**Calculated lattice parameter a and density of crystals of space group P6_3mc**

Calculations with r2SCAN+D4 in VASP provided the lattice parameter a and density for the 9 crystals of space group P6_3mc in the following table. The mean atomic mass is not a result of the calculations but follows directly from the formula.

\begin{tabular}{lrrr}
\hline
crystal & a (Å) & density (g/cm³) & mean atomic mass (u) \\
\hline
BiTeI & 4.3693 & 6.6 & 154.49 \\
In2TeSe & 4.1797 & 5.5 & 109.05 \\
Ga2InSb3 & 4.4033 & 5.6 & 103.26 \\
Ga2TeSe & 3.9257 & 5.2 & 86.50 \\
Al2TeSe & 3.9163 & 3.8 & 65.13 \\
Ga2SeS & 3.6692 & 4.5 & 62.62 \\
GaInS2 & 3.7171 & 4.3 & 62.17 \\
Ga2InP3 & 3.9301 & 4.4 & 57.86 \\
SiC & 3.0708 & 3.2 & 20.05 \\
\hline
\end{tabular}

Where the density is higher, the lattice parameter a is in most cases larger too. One case against the tendency: Ga2SeS, with a higher density than Al2TeSe (4.5 g/cm³ against 3.8 g/cm³), has a lattice parameter a of 3.6692 Å, which is smaller than the 3.9163 Å of Al2TeSe. Among these crystals, the largest lattice parameter a belongs to Ga2InSb3, at 4.4033 Å, and the smallest to SiC, at 3.0708 Å.